Computed work function and mean nearest-neighbour distance, films with (100) faces

Calculated work function and mean nearest-neighbour distance for 9 films with (100) faces are tabulated here. Method: PBEsol, program: unnamed code.

| crystal | crystal structure | film | work function (eV) | mean nearest-neighbour distance (Å) |
|---|---|---|---|---|
| In(100) | I4/mmm | 10.1 Å | 3.83 | 3.186 |
| AuSn2Sb2(100) | Aea2 | 13.1 Å | 4.25 | 2.753 |
| HfTi3(100) | Imm2 | 4.5 Å | 3.40 | 2.734 |
| In4CuAg(100) | I422 | 6.8 Å | 4.18 | 2.722 |
| IrRu(100) | C2/m | 13.2 Å | 5.38 | 2.634 |
| Sc2AlSi2(100) | P4/mbm | 19.6 Å | 3.58 | 2.538 |
| Ni3Sn(100) | Pmmn | 8.4 Å | 4.85 | 2.517 |
| CaZnNiP2(100) | I-4m2 | 5.8 Å | 4.17 | 2.411 |
| ZrTa2C3(100) | P2_1/m | 5.5 Å | 3.60 | 2.097 |

No clear link between the mean nearest-neighbour distance and the work function is visible here. IrRu(100) has the largest work function (5.38 eV), HfTi3(100) the smallest (3.40 eV).